We calculated the mean nearest-neighbour distance and work function of 6 films with (001) faces that contain molybdenum with PBE in SIESTA. The table reports the results.

```
crystal	crystal structure	film	mean nearest-neighbour distance (Å)	work function (eV)
Mo(001)	bcc	6.3 Å	2.62	3.3
W2Mo(001)	I4/mmm	14.2 Å	2.70	3.4
Ag2Pt4Mo3(001)	–	12 Å, Ag at the surface	2.73	4.3
Ni2Pt4Mo3(001)	–	12 Å, Ni at the surface	2.63	4.5
Pd2Pt4Mo3(001)	–	12 Å, Pd at the surface	2.74	4.8
Pt2Mo(001)	–	12 Å, Pt at the surface	2.73	5.1
```

Of all crystals in the table, Pt2Mo(001) has the largest work function, at 5.1 eV. The smallest work function belongs to Mo(001), at 3.3 eV. As a rule, a larger work function goes with a larger mean nearest-neighbour distance, though the rule need not hold for every pair. One exception is Ni2Pt4Mo3(001). Its work function of 4.5 eV exceeds the 3.4 eV of W2Mo(001), but its mean nearest-neighbour distance (2.63 Å) is smaller than that of W2Mo(001) (2.70 Å).